Listed: change in volume per atom and distance to the site's neighbours of 12 point defects in crystals that contain nickel. All values were calculated with SevenNet-l3i5 in SevenNet.

<table>
<tr><th>crystal</th><th>crystal structure</th><th>defect</th><th>change in volume (%)</th><th>mean distance to neighbours (Å)</th></tr>
<tr><td>CoNiC2O6</td><td>R-3</td><td>Cu-doped, cell of 40 atoms</td><td>-0.02</td><td>2.130</td></tr>
<tr><td>Mg3Ni20B6</td><td>Fm-3m</td><td>Pt-doped, cell of 29 atoms</td><td>2.09</td><td>2.168</td></tr>
<tr><td>BaNiS2</td><td>P4/nmm</td><td>25% Fe</td><td>1.24</td><td>2.329</td></tr>
<tr><td>Co2NiS4</td><td>spinel</td><td>Au-doped, cell of 28 atoms</td><td>3.30</td><td>2.365</td></tr>
<tr><td>Co2NiSi6</td><td>P-3m1</td><td>16.7% As</td><td>3.20</td><td>2.375</td></tr>
<tr><td>MgGa3Ni4</td><td>R-3m</td><td>Al-doped, cell of 32 atoms</td><td>-0.21</td><td>2.502</td></tr>
<tr><td>Fe2Co3Ni3</td><td>P4mm</td><td>25% Ru</td><td>0.63</td><td>2.522</td></tr>
<tr><td>CoNi3Si4</td><td>R3</td><td>Pt-doped, cell of 32 atoms</td><td>2.39</td><td>2.531</td></tr>
<tr><td>Ni7Ag</td><td>Fm-3m</td><td>3.57% Co</td><td>-0.02</td><td>2.541</td></tr>
<tr><td>Fe2Ni</td><td>I4/mmm</td><td>20% Cu</td><td>0.59</td><td>2.545</td></tr>
<tr><td>Ni3Pt</td><td>Cu3Au type</td><td>Fe-doped, cell of 32 atoms</td><td>-0.22</td><td>2.565</td></tr>
<tr><td>NiRuSiGe</td><td>P2_1</td><td>12.5% Au</td><td>2.32</td><td>2.827</td></tr>
</table>

The distance to the site's neighbours of NiRuSiGe with 12.5% Au, 2.827 Å, is the largest distance to the site's neighbours in the table. At the other end stands Cu-doped CoNiC2O6 with 2.130 Å. The change in volume per atom does not follow the distance to the site's neighbours in any clear way here.

A mean distance to the site's neighbours of 2.578 Å is found for the 3 crystals that contain silicon, against 2.407 Å for the rest. Pt-doped CoNi3Si4 (distance to the site's neighbours 2.531 Å, change in volume per atom 2.39 %) and Fe2Ni with 20% Cu (distance to the site's neighbours 2.545 Å, change in volume per atom 0.59 %) match in the one property but not in the other.